## Table of formation energies: crystals that contain platinum

Using GPAW at the PBEsol level, I obtained the formation energies of 11 crystals that contain platinum, as listed below. The mean atomic mass is not a result of my calculations. It follows directly from the formula.

```
crystal                formation energy (eV/atom)  mean atomic mass (u)
TaPt6Mo (P-6m2)                            -0.481                 180.9
PtSn (NiAs type)                           -0.601                 156.9
PdPt7Se8 (Pm)                              -0.282                 131.5
ZnPt (NiAs type)                           -0.219                 130.2
CoCu2Pt2Rh (Pmm2)                           0.009                 113.2
La2Al3Ga3PdPt3 (P3m1)                      -0.894                 105.0
PdPtSi2 (P2_1/m)                           -0.675                  89.4
LiMgPtSn (F-43m)                           -0.680                  86.3
CoPtMo2Si2 (R-3m)                           0.134                  83.7
Fe2Ni3Pt (P4/mmm)                          -0.033                  80.5
Ni5PtSi3 (Amm2)                            -0.588                  63.6
```

I find the highest formation energy for CoPtMo2Si2 (0.134 eV/atom) and the lowest for La2Al3Ga3PdPt3 (-0.894 eV/atom). The formation energy and the mean atomic mass do not appear to be related in any clear way here. I average the formation energy separately: -0.617 eV/atom for the 3 crystals that contain palladium, and -0.307 eV/atom for the rest.